The table below lists the formation energy, density and mean nearest-neighbour distance of 8 crystals of space group C2/m that contain nitrogen, as calculated with r2SCAN in VASP 6.6.1.

<table>
<tr><th>crystal</th><th>formation energy (eV/atom)</th><th>density (g/cm³)</th><th>mean nearest-neighbour distance (Å)</th></tr>
<tr><td>Hf4CN3</td><td>-1.839</td><td>13.59</td><td>2.26</td></tr>
<tr><td>Hf3Ti2MoN6</td><td>-1.711</td><td>10.50</td><td>2.16</td></tr>
<tr><td>TaNb5C2N4</td><td>-1.045</td><td>9.18</td><td>2.18</td></tr>
<tr><td>Y3InN4</td><td>-1.496</td><td>6.40</td><td>2.41</td></tr>
<tr><td>ZrTi6N7</td><td>-1.952</td><td>5.69</td><td>2.10</td></tr>
<tr><td>Ti3CN2</td><td>-1.703</td><td>5.22</td><td>2.12</td></tr>
<tr><td>YSc4N5</td><td>-2.141</td><td>4.64</td><td>2.24</td></tr>
<tr><td>ScBN2</td><td>-1.290</td><td>3.74</td><td>1.65</td></tr>
</table>

When the formation energy is compared with the mean nearest-neighbour distance across the table, no systematic trend emerges. The lowest formation energy was calculated for YSc4N5, -2.141 eV/atom, whereas TaNb5C2N4 reaches the highest formation energy in the set, -1.045 eV/atom. The mean nearest-neighbour distance hardly distinguishes Hf3Ti2MoN6 from TaNb5C2N4, at 2.16 Å and 2.18 Å, whereas their formation energies differ markedly, -1.711 eV/atom against -1.045 eV/atom.